**Results for films that contain zinc: mean nearest-neighbour distance, ionisation energy and electron affinity**

The following table contains calculated values of the mean nearest-neighbour distance, ionisation energy and electron affinity for 13 films that contain zinc. The calculations were performed in VASP 6.6.1 with PBE.

| crystal | crystal structure | film | mean nearest-neighbour distance (Å) | ionisation energy (eV) | electron affinity (eV) |
|---|---|---|---|---|---|
| ZnSiN2(11-20) | R3m | 7.7 Å | 1.7711 | 5.519 | 4.325 |
| ZnS(11-20) | R3m | 7.7 Å | 2.2921 | 6.158 | 3.622 |
| La2ZnP2Te(11-20) | P-6m2 | 4.6 Å | 2.5529 | 4.806 | 3.573 |
| ZnCd2Te3(100) | I-4m2 | 9.1 Å | 2.7336 | 5.250 | 3.838 |
| Zn3Cd2Te3Se2(11-20) | R3m | 8.7 Å | 2.5781 | 5.446 | 3.970 |
| LiZnSb(10-10) | P6_3mc | 11.6 Å | 2.6565 | 4.157 | 3.952 |
| MgZn2SeS2(11-20) | P3m1 | 5.9 Å | 2.3490 | 5.993 | 3.534 |
| SrZn2Sb2(11-20) | P-3m1 | 4.6 Å | 2.7937 | 4.305 | 3.052 |
| MgZnO2(10-10) | R-3m | 4.4 Å | 1.9104 | 4.170 | 3.277 |
| ZnBeTeS(11-20) | R3m | 7.8 Å | 2.2530 | 5.321 | 3.349 |
| MgZnCd2Te4(010) | Cm | 4.6 Å | 2.6934 | 5.543 | 3.331 |
| ZnCdSeS(11-20) | R3m | 8.2 Å | 2.4148 | 5.857 | 4.150 |
| MgZnSe2(10-10) | P6_3mc | 3.6 Å | 2.4275 | 5.959 | 3.515 |

No clear relation between electron affinity and ionisation energy is apparent in this table. Despite closely similar values of electron affinity (3.622 eV for ZnS(11-20), 3.573 eV for La2ZnP2Te(11-20)), the ionisation energy is 6.158 eV for ZnS(11-20) and 4.806 eV for La2ZnP2Te(11-20). A mean electron affinity of 3.414 eV is obtained for the 4 crystals that contain magnesium, against 3.759 eV for all others. Of the crystals in the table, ZnSiN2(11-20) has the largest electron affinity, at 4.325 eV, and SrZn2Sb2(11-20) has the smallest, at 3.052 eV.